Calculated reflectance at 589 nm, refractive index at 193 nm and median optical transition energy for 11 crystals of three elements. Method: HSE06. Code: VASP 6.6.1.

| crystal | structure | reflectance at 589 nm (%) | refractive index at 193 nm | median optical transition energy (eV) |
|---|---|---|---|---|
| Si5SnN8 | Pm | 10.96 | 2.426 | 11.1 |
| CaHF | half-Heusler | 5.35 | 2.186 | 10.7 |
| Mg4SeO3 | Pm-3m | 9.94 | 2.457 | 9.9 |
| BaTiO3 | P4mm | 14.31 | 1.895 | 9.2 |
| Ba3PbO4 | Amm2 | 13.34 | 2.012 | 8.4 |
| Ca4H7F | P-43m | 8.99 | 1.713 | 8.3 |
| LaYO3 | cubic perovskite | 13.07 | 2.417 | 7.9 |
| AlCuS2 | P6_3/mmc | 18.04 | 2.836 | 7.4 |
| Ga3InS6 | P1 | 16.83 | 2.698 | 7.2 |
| CaAg2S2 | P-3m1 | 19.88 | 2.505 | 6.6 |
| ScAgS2 | I-42d | 16.95 | 1.739 | 6.2 |

For median optical transition energy, Si5SnN8 is at the top with 11.1 eV and ScAgS2 at the bottom with 6.2 eV. Trend: higher median optical transition energy, lower reflectance at 589 nm. It holds for most rows, not all. Not all pairs follow. For Si5SnN8, median optical transition energy is 11.1 eV and reflectance at 589 nm is 10.96 %. For Ca4H7F, median optical transition energy is 8.3 eV and reflectance at 589 nm is 8.99 %. So the higher median optical transition energy comes with the higher reflectance at 589 nm here. Average median optical transition energy: 6.8 eV over the 4 crystals that contain sulfur, 9.4 eV over all others.